Computed maximum atomic spin moment, maximum shift of a host atom, maximum gap near the Fermi level and outward shift of the neighbours of point defects in crystals that contain oxygen

Below are the maximum atomic spin moment, maximum shift of a host atom, maximum gap near the Fermi level and outward shift of the neighbours of 8 point defects in crystals that contain oxygen, all calculated with PBE using Quantum ESPRESSO.

| crystal | crystal structure | defect | max. spin moment of an atom (μB) | max. shift of a host atom (Å) | max. gap near the Fermi level (eV) | mean outward shift of neighbours (Å) |
|---|---|---|---|---|---|---|
| ZnCdO2 | P3m1 | Cd vacancy, cell of 35 atoms | 0.29 | 0.16 | 0.218 | 0.1 |
| MgCu2O4 | I4_1/a | Mg vacancy, cell of 27 atoms | 0.23 | 0.21 | 0.367 | 0.1 |
| MgCdO2 | P3m1 | Cd vacancy, cell of 35 atoms | 0.32 | 0.24 | 0.964 | 0.1 |
| Ga2CdO4 | spinel | Cd vacancy, cell of 27 atoms | 0.43 | 0.09 | 1.297 | 0.1 |
| ZnGeO3 | R-3 | Ge vacancy, cell of 39 atoms | 0.43 | 0.47 | 1.703 | 0.2 |
| KTaO3 | cubic perovskite | K vacancy, cell of 34 atoms | 0.05 | 0.03 | 2.166 | 0.0 |
| BaTiO3 | P4mm | Ti vacancy, −2.4% biaxial strain in the (001) plane, cell of 29 atoms | 0.50 | 0.58 | 2.264 | 0.2 |
| CsClO4 | F-43m | Cs vacancy, cell of 23 atoms | 0.06 | 0.01 | 5.475 | 0.0 |

In this set, the Ti vacancy in BaTiO3 has the largest maximum atomic spin moment and the K vacancy in KTaO3 the smallest maximum atomic spin moment, with values of 0.50 μB and 0.05 μB. The outward shift of the neighbours and the maximum atomic spin moment tend to move together in this set: crystals with a larger outward shift of the neighbours usually have a larger maximum atomic spin moment.